For 7 films that contain boron, the density of states near the Fermi level and work function were computed with LDA, using VASP 6.6.1. The results are given in the table. Before these calculations, the structures were relaxed with a different method, r2SCAN.

| crystal | crystal structure | film | DOS within 0.2 eV of the Fermi level (states/eV per atom) | work function (eV) |
|---|---|---|---|---|
| MoB2(11-20) | P6/mmm | 4.5 Å | 0.59 | 5.5 |
| VB2(10-11) | P6/mmm | 7.8 Å | 0.39 | 5.0 |
| NbB2(10-11) | P6/mmm | 16.6 Å | 0.28 | 4.7 |
| LuNi2B2C(100) | I4/mmm | 6.9 Å | 0.52 | 4.6 |
| AlB2(10-11) | P6/mmm | 10.2 Å | 0.10 | 4.5 |
| ZrB2(11-20) | P6/mmm | 7.9 Å | 0.45 | 4.2 |
| ZrBeB(11-20) | P-6m2 | 8.5 Å | 0.49 | 4.0 |

The density of states near the Fermi level and the work function do not appear to be related in any clear way for these crystals. Of all the crystals listed, MoB2(11-20) has the highest density of states near the Fermi level, at 0.59 states/eV per atom. The lowest value belongs to AlB2(10-11), at 0.10 states/eV per atom.